# Maximum atomic spin moment and density of states near the Fermi level of single layers

Below are maximum atomic spin moment and density of states near the Fermi level for 13 single layers. They come from calculations with PBE+D3(BJ), carried out in the unnamed code.

| crystal | max. spin moment of an atom (μB) | DOS within 0.2 eV of the Fermi level (states/eV per atom) |
|---|---|---|
| CoNiO4 | 0.7 | 0.428 |
| Cr2MoS6 | 0.7 | 0.570 |
| NiPS3 | 1.2 | 0.227 |
| V4Te6SeS | 0.9 | 0.635 |
| Ti2Br3Cl3 | 0.8 | 0.744 |
| VSe2 | 0.5 | 0.545 |
| Ta3VSe8 | 0.7 | 0.409 |
| NaTiWO4 | 0.4 | 0.457 |
| VSnS4 | 0.7 | 0.440 |
| MnS2 | 2.7 | 0.327 |
| VBrO | 1.5 | 0.776 |
| HfVS4 | 1.0 | 0.452 |
| VClO | 1.5 | 0.749 |

The density of states near the Fermi level is highest for VBrO, with 0.776 states/eV per atom, and lowest for NiPS3, with 0.227 states/eV per atom. Maximum atomic spin moment and density of states near the Fermi level do not appear to be connected in any clear way here.